**Crystals of space group P6_3/mmc that contain germanium: density and volume per atom**

In this section we look at 10 crystals of space group P6_3/mmc that contain germanium, whose density and volume per atom were calculated with LDA in CP2K and are given in the table below. We should add that the mean atomic mass does not come from the calculations, since it is fixed by the chemical formula alone.

```
crystal	mean atomic mass (u)	density (g/cm³)	volume per atom (Å³)
GeO2	35	2.911	19.9
GeS2	46	4.346	17.4
Al2GeC	35	4.542	12.7
Ge	73	5.527	21.8
Ti3GeC2	40	5.683	11.7
Ti2GeC	45	5.909	12.7
V2GeC	47	6.871	11.3
CoGe	66	7.105	15.4
MnCoGe	62	9.066	11.4
Ni2Ge	63	9.532	11.0
```

The table suggests that the volume per atom generally runs against the density: crystals whose density is higher mostly have a volume per atom that is smaller. The tendency does not hold for CoGe and Ti3GeC2. With a higher density (7.105 g/cm³ against 5.683 g/cm³), CoGe still has a larger volume per atom (15.4 Å³ against 11.7 Å³). Although CoGe has the larger volume per atom, it is the denser of the two, because its atoms are heavier on average: 66 u against 40 u for Ti3GeC2. Since density is the mean atomic mass divided by the volume per atom, this difference in mass accounts for the result. The volume per atom ranges from 11.0 Å³ for Ni2Ge up to 21.8 Å³ for Ge. If we separate out the 4 crystals that contain carbon, their mean volume per atom comes to 12.1 Å³, compared with 16.1 Å³ for the others.